### Films that contain magnesium and their surface energy and mean nearest-neighbour distance

The table lists the surface energy and mean nearest-neighbour distance of 11 films that contain magnesium, as calculated with PET-OMat-S in UPET 0.3.1.

| crystal | crystal structure | film | surface energy (J/m²) | mean nearest-neighbour distance (Å) |
|---|---|---|---|---|
| MgIn(110) | P4/mmm | 14.0 Å | 0.50 | 3.1446 |
| Mg2Zn(10-10) | P-62m | 18.5 Å | 0.61 | 2.8669 |
| MgTiTlAg(110) | F-43m | 12.0 Å | 0.74 | 2.8624 |
| Mg2ZnAg(110) | Heusler | 14.1 Å | 0.69 | 2.8467 |
| LiMgHgPd(110) | F-43m | 9.2 Å | 0.76 | 2.7577 |
| Mg2Zn2HgTe5(11-20) | R3m | 9.0 Å | 0.21 | 2.7021 |
| Mg3P2(11-20) | P-3m1 | 12.4 Å | 0.84 | 2.5665 |
| Mg2SeS(11-20) | P3m1 | 10.4 Å | 0.45 | 2.4546 |
| Mg2SnS3(10-10) | P-3m1 | 6.6 Å | 0.43 | 2.4458 |
| MgZn4Se4S(11-20) | R3m | 8.1 Å | 0.32 | 2.4084 |
| MgTa2O6(001) | P4_2/mnm | 9.2 Å | 1.81 | 1.8969 |

The surface energy and the mean nearest-neighbour distance vary largely independently of each other in the table. The highest surface energy in the table is found for MgTa2O6(001) (1.81 J/m²), the lowest for Mg2Zn2HgTe5(11-20) (0.21 J/m²).